The values in this table are density and volume per atom for 8 crystals that contain mercury, calculated in Quantum ESPRESSO at the vdW-DF-cx level. The mean atomic mass column comes from the chemical formula alone, not from the calculations.

| crystal | structure | density (g/cm³) | volume per atom (Å³) | mean atomic mass (u) |
|---|---|---|---|---|
| HgPbTe2 | P3m1 | 6.9 | 40.2 | 165.75 |
| HgCdTe2 | P3m1 | 6.7 | 35.0 | 142.05 |
| HgSe | zinc blende | 7.9 | 29.3 | 139.78 |
| Ag3Hg | Cu3Au type | 12.3 | 17.6 | 131.05 |
| HgZnTe2 | P3m1 | 6.9 | 31.5 | 130.29 |
| HgPd3 | Cu3Au type | 13.7 | 15.7 | 129.96 |
| ZrHgN2 | R-3m | 9.9 | 13.3 | 79.96 |
| Li3Hg | Cu3Au type | 5.2 | 17.7 | 55.35 |

Looking at the volume per atom, the range runs from 13.3 Å³ for ZrHgN2 up to 40.2 Å³ for HgPbTe2. On the whole, the volume per atom rises along with the mean atomic mass: where the mean atomic mass is higher, the volume per atom is usually larger too. HgPd3 goes against this. Its mean atomic mass is higher than that of Li3Hg (129.96 u against 55.35 u), yet its volume per atom is smaller (15.7 Å³ against 17.7 Å³). The mean atomic mass is almost identical for HgZnTe2 (130.29 u) and HgPd3 (129.96 u), while the volume per atom is quite different: 31.5 Å³ against 15.7 Å³.